Crystals of space group Pa-3, volume per atom and band gap

Data: volume per atom and band gap of 7 crystals of space group Pa-3, each value calculated in VASP with optB88-vdW.

| crystal | volume per atom (Å³) | band gap (eV) |
|---|---|---|
| PdTe2 | 25.1 | 0.0 |
| PdSb2 | 23.8 | 0.0 |
| PtSb2 | 23.6 | 0.0 |
| PdSe2 | 20.6 | 0.0 |
| PdS2 | 17.7 | 0.0 |
| CO2 | 13.6 | 6.7 |
| MgO2 | 9.6 | 3.8 |

A larger band gap generally goes with a smaller volume per atom. Compare CO2 with MgO2: the band gap is 6.7 eV and 3.8 eV, so CO2 has the larger band gap. The volume per atom of CO2 (13.6 Å³) is nevertheless larger than that of MgO2 (9.6 Å³). In the table, PdTe2 has the largest volume per atom, at 25.1 Å³, and MgO2 has the smallest volume per atom, at 9.6 Å³.